### Calculated maximum gap near the Fermi level and maximum atomic spin moment for point defects in crystals that contain nitrogen

The maximum gap near the Fermi level and maximum atomic spin moment shown here were obtained from PBE calculations in VASP 6.6.1 for 12 point defects in crystals that contain nitrogen.

```
crystal     crystal structure                                               defect  max. gap near the Fermi level (eV)  max. spin moment of an atom (μB)
HfNCl                       –                     V-doped, sheet, cell of 24 atoms                               1.563                              0.95
AlGa2N3                  P3m1           Al vacancy (site 2 of 2), cell of 35 atoms                               1.338                              0.47
Al2Ga3InN6                 Cm           Al vacancy (site 1 of 2), cell of 35 atoms                               1.002                              0.44
Hf3Si3N8                   R3                                              12.5% C                               1.034                              0.37
Si2GeN4                P2_1/m                                              6.25% C                               2.190                              0.35
Al5GaN6                  P3m1                                              5.56% C                               2.973                              0.28
Ta3NbN4O4                  Cm                                              8.33% C                               1.314                              0.25
Al2InN3                Cmc2_1                           Cd-doped, cell of 36 atoms                               1.927                              0.24
ScAl3N4                  Pmm2  N vacancy (next to 3 Al and 1 Sc), cell of 31 atoms                               1.448                              0.18
Ge2N2O                 Cmc2_1                                              16.7% H                               1.562                              0.18
Al2GaN3                Cmc2_1     N-on-Al antisite (site 2 of 2), cell of 24 atoms                               0.397                              0.16
AlGaB4N6                 P3m1                                             6.25% Si                               1.611                              0.08
```

No clear relation between maximum gap near the Fermi level and maximum atomic spin moment could be seen in this table. Although the maximum gap near the Fermi level of V-doped HfNCl (1.563 eV) was very close to that of Ge2N2O with 16.7% H (1.562 eV), the maximum atomic spin moment was clearly different: 0.95 μB for V-doped HfNCl and 0.18 μB for Ge2N2O with 16.7% H.